# Results for crystals that contain niobium: mean nearest-neighbour distance, density and formation energy

We computed mean nearest-neighbour distance, density and formation energy with PBEsol in VASP 6.6.1 for 13 crystals that contain niobium, and the table gives the results. The formula alone gives the mean atomic mass, so that column does not depend on the calculations. These calculations say nothing about whether every crystal here can actually be made. Some are known only on paper.

| crystal | mean atomic mass (u) | mean nearest-neighbour distance (Å) | density (g/cm³) | formation energy (eV/atom) |
|---|---|---|---|---|
| NbGaO4 (P2_1/c) | 38 | 1.9932 | 6.3 | -2.25 |
| NbS (NiAs type) | 62 | 2.4991 | 6.9 | -1.11 |
| Nb2Ag2N3F3 (C2) | 50 | 2.0336 | 6.6 | -1.26 |
| ZrNbPb2O6 (R3m) | 69 | 2.1314 | 8.3 | -2.31 |
| Ta2Nb2WC5 (R-3m) | 79 | 2.2034 | 12.1 | -0.49 |
| ZrHf2NbO8 (Pmm2) | 56 | 2.0571 | 8.6 | -3.31 |
| Ta2Nb4C3 (C2/m) | 86 | 2.1778 | 10.3 | -0.59 |
| TaNbC2 (P321) | 74 | 2.1543 | 10.4 | -0.13 |
| TaNbP2 (P-3m1) | 84 | 2.5113 | 8.9 | -0.77 |
| NbAlPb2O6 (P4/mmm) | 63 | 2.0822 | 8.6 | -2.25 |
| Ti3NbCo8 (R3m) | 59 | 2.4404 | 8.3 | -0.31 |
| Ba4HfNb2SnO12 (P4/mmm) | 61 | 2.2188 | 7.3 | -2.92 |
| TaNb5P6 (R3) | 69 | 2.4015 | 6.1 | -0.18 |

There is a clear tendency in the table for a higher mean atomic mass to come with a higher density. The tendency does not hold for TaNb5P6 and ZrHf2NbO8. The mean atomic mass is 69 u for TaNb5P6 and 56 u for ZrHf2NbO8, while the density is 6.1 g/cm³ and 8.6 g/cm³ respectively, so the density of TaNb5P6 is lower. Although the atoms of TaNb5P6 are heavier than those of ZrHf2NbO8, TaNb5P6 is the less dense of the two. This comes down to volume per atom: 18.78 Å³ for TaNb5P6 against 10.74 Å³ for ZrHf2NbO8. The density runs from 6.1 g/cm³ for TaNb5P6 up to 12.1 g/cm³ for Ta2Nb2WC5.